## Calculated volume per atom, band gap and effective electron mass for crystals of space group P-4m2

The table lists volume per atom, band gap and effective electron mass for 8 crystals of space group P-4m2, calculated with HSE06 in the unnamed plane-wave code.

| crystal | volume per atom (Å³) | band gap (eV) | electron mass (mₑ) |
|---|---|---|---|
| In3AgAs2Se2 | 28.4 | 0.48 | 0.05 |
| Ga3CuAs2Se2 | 22.6 | 0.94 | 0.08 |
| LiGa3As2Se2 | 23.1 | 1.62 | 0.12 |
| CuInS2 | 21.5 | 1.21 | 0.15 |
| Al3AgAs2Te2 | 26.6 | 1.57 | 0.38 |
| Al3AgP2Te2 | 25.2 | 1.24 | 0.40 |
| ZnSiP2 | 19.0 | 1.46 | 0.48 |
| Sc3AgAs2Se2 | 28.1 | 1.94 | 1.20 |

Of all the entries, In3AgAs2Se2 reaches the largest volume per atom and ZnSiP2 the smallest, with 28.4 Å³ and 19.0 Å³ respectively. In this table, volume per atom and effective electron mass show no clear relation to each other. In3AgAs2Se2 and Sc3AgAs2Se2 have nearly the same volume per atom (28.4 Å³ and 28.1 Å³), yet their effective electron masses differ clearly: 0.05 mₑ and 1.20 mₑ.